Here we have 7 films with (100) faces. For each one the table gives the density of states near the Fermi level and work function. These are calculated values, from optB86b-vdW runs in VASP. The structures used here were not relaxed with the same method. They had been relaxed with PBEsol first.

| crystal | crystal structure | film | DOS within 0.2 eV of the Fermi level (states/eV per atom) | work function (eV) |
|---|---|---|---|---|
| Nb2SbAsP2(100) | – | 8 Å, Sb at the surface | 0.472 | 4.04 |
| BaMg2Ge2(100) | – | 9 Å, Mg at the surface | 0.318 | 3.32 |
| HfWO4(100) | Pmmm | 7.6 Å | 0.275 | 3.75 |
| NbAsP(100) | – | 8 Å, As at the surface | 0.430 | 3.92 |
| W3Si4Ge2(100) | Fmm2 | 6.9 Å | 0.709 | 4.52 |
| TiVNiGe(100) | Pmn2_1 | 4.2 Å | 1.197 | 4.72 |
| Sn(100) | I4_1/amd | 17.5 Å | 0.529 | 4.18 |

A rough rule holds in this set. A higher density of states near the Fermi level tends to come with a larger work function. Treat it as a tendency only. Here is a case that breaks the rule. BaMg2Ge2(100) has a density of states near the Fermi level of 0.318 states/eV per atom, HfWO4(100) one of 0.275 states/eV per atom. So the density of states near the Fermi level is higher for BaMg2Ge2(100). Its work function is 3.32 eV, though, and that is smaller than 3.75 eV for HfWO4(100).